Listed are 10 point defects in crystals that contain tin together with their density of states near the Fermi level and defect formation energy. The values were calculated in VASP 6.6.1 with PBE+D3(BJ).

| crystal | crystal structure | defect | DOS within 0.4 eV of the Fermi level (states/eV per atom) | defect formation energy (eV) |
|---|---|---|---|---|
| SnO | P4/nmm | O vacancy, −0.75% biaxial strain in the (001) plane, cell of 31 atoms | 0.06 | 3.86 |
| Pt3SnSe7S | Pm | Pt vacancy (next to 1 S and 5 Se), cell of 23 atoms | 0.36 | 2.97 |
| TiSn3Se8 | P2/m | Sn vacancy (site 2 of 2), cell of 23 atoms | 0.31 | 2.30 |
| TiSnTeS3 | P3m1 | Te interstitial, cell of 25 atoms | 0.37 | 2.25 |
| Hf3SnSe8 | P-3m1 | Se vacancy (next to 3 Hf), cell of 35 atoms | 0.14 | 1.98 |
| GeSnSe4 | P-3m1 | Ge vacancy, cell of 35 atoms | 0.27 | 1.85 |
| NbVSnS6 | Cm | S vacancy (next to 2 Sn and 1 V), cell of 26 atoms | 0.45 | 1.17 |
| PtSnTe4 | P2/m | Sn-on-Pt antisite, cell of 24 atoms | 0.43 | 0.98 |
| NbSnSeS3 | P3m1 | Nb interstitial, cell of 25 atoms | 0.54 | -0.31 |
| TiSnTe4 | P2/m | Ti-on-Sn antisite, cell of 24 atoms | 0.56 | -1.40 |

Crystals with a higher defect formation energy tend, on the whole, to have a lower density of states near the Fermi level. One departure from this pattern concerns the Pt vacancy in Pt3SnSe7S and the Se vacancy in Hf3SnSe8. The defect formation energy of the Pt vacancy in Pt3SnSe7S is higher (2.97 eV against 1.98 eV), while its density of states near the Fermi level is higher (0.36 states/eV per atom against 0.14 states/eV per atom). Of the crystals listed, 3 contain tellurium. Their density of states near the Fermi level averages 0.45 states/eV per atom, while the remaining crystals average 0.30 states/eV per atom.